## Films that contain calcium and their density of states near the Fermi level, surface energy and work function

For 11 films that contain calcium, we calculated the density of states near the Fermi level, surface energy and work function with PBEsol, running GPAW. Here is what came out.

| crystal | crystal structure | film | DOS within 0.2 eV of the Fermi level (states/eV per atom) | surface energy (J/m²) | work function (eV) |
|---|---|---|---|---|---|
| CaSi(001) | Cmcm | 7.7 Å | 0.49 | 0.933 | 3.479 |
| SrCaMg4(10-10) | P6_3mc | 11.0 Å | 0.87 | 0.633 | 2.965 |
| Ca2GeSn(010) | Amm2 | 9.3 Å | 0.66 | 0.950 | 3.489 |
| CaNi2Si2(100) | I4/mmm | 5.9 Å | 0.53 | 1.554 | 3.920 |
| CaLi2(10-10) | P6_3/mmc | 15.9 Å | 0.74 | 0.550 | 2.892 |
| CaGa(100) | Cmcm | 5.9 Å | 0.42 | 0.765 | 3.026 |
| Ca2Cu(010) | Pnma | 4.1 Å | 0.78 | 0.694 | 2.784 |
| BaCaSi4(110) | C222_1 | 19.5 Å | 0.27 | 0.763 | 2.727 |
| CaMn2P2(11-20) | P-3m1 | 3.7 Å | 0.57 | 1.369 | 3.795 |
| CaNi2Ge2(100) | I4/mmm | 6.1 Å | 0.54 | 1.350 | 3.900 |
| CaHfZnIr(110) | F-43m | 7.0 Å | 0.65 | 1.058 | 3.609 |

On the whole, the surface energy follows the work function upward, although some crystals may not fit the trend. Compare SrCaMg4(10-10) with BaCaSi4(110). The work function is larger for SrCaMg4(10-10) (2.965 eV against 2.727 eV), but the surface energy of SrCaMg4(10-10) is lower (0.633 J/m² against 0.763 J/m²). CaNi2Si2(100) comes out on top for work function with 3.920 eV, while BaCaSi4(110) sits at the bottom with 2.727 eV.